Point defects in crystals that contain niobium: substitution energy and change in volume per atom

For 7 point defects in crystals that contain niobium, substitution energy and change in volume per atom were calculated with PET-OMAD-S using UPET 0.3.1. The results are given below.

```
crystal     crystal structure                      defect  substitution energy (eV)  change in volume (%)
TiNbAl2Ru4               R-3m  Sn-doped, cell of 32 atoms                      0.88                 0.256
Nb4Al2CN                P-3m1  Ta-doped, cell of 32 atoms                     −0.06                −0.077
Ti2NbAl9                 C2/m  Ge-doped, cell of 36 atoms                     −0.06                −0.364
HfTaNbC3                 P3m1  Lu-doped, cell of 24 atoms                      1.14                 0.846
TiNb3Al2C2               P3m1  Ge-doped, cell of 32 atoms                     −0.34                −0.349
Zr2NbMoC4                C2/m   N-doped, cell of 32 atoms                     −1.69                −0.066
Nb3Al                   Pm-3n  Ta-doped, cell of 32 atoms                      0.05                 0.007
```

The data show a tendency for substitution energy to increase with change in volume per atom: entries with a larger change in volume per atom mostly have a higher substitution energy. Compared with Ge-doped Ti2NbAl9, N-doped Zr2NbMoC4 has a larger change in volume per atom (−0.066 % against −0.364 %) but a lower substitution energy (−1.69 eV against −0.06 eV), contrary to the tendency. The change in volume per atom ranges from −0.364 % for Ge-doped Ti2NbAl9 to 0.846 % for Lu-doped HfTaNbC3.

Conditions: neutral defects, energies relative to the pure elements as the source and sink of atoms.